### Calculated formation energy, density, effective hole mass and minimum direct gap of crystals that contain arsenic

This table holds formation energy, density, effective hole mass and minimum direct gap for 8 crystals that contain arsenic. The calculations used r2SCAN+D3(BJ) as implemented in VASP.

\begin{tabular}{lrrrr}
\hline
crystal & formation energy (eV/atom) & density (g/cm³) & hole mass (mₑ) & minimum direct gap (eV) \\
\hline
BiAsTe2Se (R3m) & -0.1701 & 7.0 & 0.3 & 0.43 \\
Bi2As4Te8Se (Cm) & -0.0810 & 6.8 & 0.2 & 0.50 \\
Bi4As2Se3 (P-3m1) & -0.2311 & 8.1 & 0.3 & 0.51 \\
Al4SbAs3 (P-43m) & -0.4734 & 3.9 & 0.2 & 1.07 \\
As2TeS2 (I4\_1md) & -0.0145 & 4.1 & 1.2 & 1.67 \\
AsSI (Pnma) & -0.3256 & 4.7 & 0.5 & 1.85 \\
As2S3 (P2\_1/c) & -0.2276 & 3.5 & 1.1 & 2.39 \\
Al4AsP3 (R3m) & -0.6900 & 2.8 & 0.4 & 2.60 \\
\hline
\end{tabular}

Across the table, the density ranges from 2.8 g/cm³ for Al4AsP3 to 8.1 g/cm³ for Bi4As2Se3. Where the minimum direct gap is larger, the density is usually lower. AsSI and Al4SbAs3 break the trend. With 1.85 eV, the minimum direct gap of AsSI is larger than the 1.07 eV of Al4SbAs3. The density of AsSI is higher, though: 4.7 g/cm³ against 3.9 g/cm³. Of the crystals, 3 contain selenium. Their mean density is 7.3 g/cm³, against 3.8 g/cm³ for the others.